This table covers 12 films that contain lithium. Its columns give the density of states near the Fermi level and work function, computed with r2SCAN using GPAW 26.7.0. All structures had already been relaxed with PBE. The values here were calculated on those structures.

```
crystal	crystal structure	film	DOS within 0.2 eV of the Fermi level (states/eV per atom)	work function (eV)
LiCoAs(001)	P4/nmm	12.3 Å	0.684	2.924
Li3Y2Ag5(110)	–	11 Å, Y at the surface	0.623	3.009
LiGa2Ru(110)	Heusler	4.3 Å	0.558	3.884
Li3In(100)	I4/mmm	4.2 Å	0.443	3.115
Li5Sn2(0001)	R-3m	6.6 Å	0.400	2.827
Li5Al9Pb6(100)	–	10 Å, Pb at the surface	0.368	3.775
Li6Ga2InHg(11-20)	–	9 Å, Hg at the surface	0.343	3.710
LiAl3(100)	I4/mmm	12.1 Å	0.339	4.140
LiAg(110)	–	11 Å, Li at the surface	0.293	3.545
LiAg2(0001)	P-3m1	20.6 Å	0.272	3.926
LiGaAgPTe(110)	–	10 Å, Ag at the surface	0.271	4.827
Li2GaPTe(110)	–	10 Å, Li at the surface	0.220	4.692
```

In the table, LiGaAgPTe(110) has the largest work function. That value is 4.827 eV. At the other end sits Li5Sn2(0001), with 2.827 eV. Now compare the density of states near the Fermi level with the work function. Crystals whose density of states near the Fermi level is higher mostly have a smaller work function. This is a tendency, not a strict rule. Compare LiGa2Ru(110) with LiAg(110). The density of states near the Fermi level is 0.558 states/eV per atom for LiGa2Ru(110) and 0.293 states/eV per atom for LiAg(110). The work function is 3.884 eV for LiGa2Ru(110) and 3.545 eV for LiAg(110). So here the trend breaks, since the work function of LiGa2Ru(110) is larger. Group the crystals. The 4 that contain gallium have a mean work function of 4.278 eV. The remaining ones have a mean of 3.408 eV.